For 10 crystals that contain oxygen, degree of spin polarisation near the Fermi level and density of states near the Fermi level as calculated with PBE using Quantum ESPRESSO 7.5. Geometries come from a relaxation with PBEsol. Mean atomic mass: from the formula, not from the calculations.

```
crystal             mean atomic mass (u)  degree of spin polarisation (%)  DOS within 0.2 eV of the Fermi level (states/eV per atom)
NiO (rock salt)                    37.35                             6.35                                                        0.7
La2AlRuO6 (I4/m)                   50.19                            89.48                                                        0.4
RuPbSeO3 (Amm2)                    72.54                            25.07                                                        0.6
CdCoO2 (P-4m2)                     50.84                            90.23                                                        0.5
MnGa2SnO6 (P-6m2)                  40.91                             3.81                                                        0.2
LaCoO3 (Imma)                      49.17                            60.43                                                        0.7
AlFeSb2O6 (C2/m)                   42.23                            62.81                                                        0.3
MoO2 (P4_2/mnm)                    42.65                            44.56                                                        0.4
VCrO4 (Cmmm)                       27.82                            96.32                                                        0.3
La2AlFeO6 (P4/mmm)                 45.66                            57.65                                                        0.3
```

Degree of spin polarisation near the Fermi level and mean atomic mass show no clear relation in this table. Degree of spin polarisation near the Fermi level is highest for VCrO4 (96.32 %) and lowest for MnGa2SnO6 (3.81 %).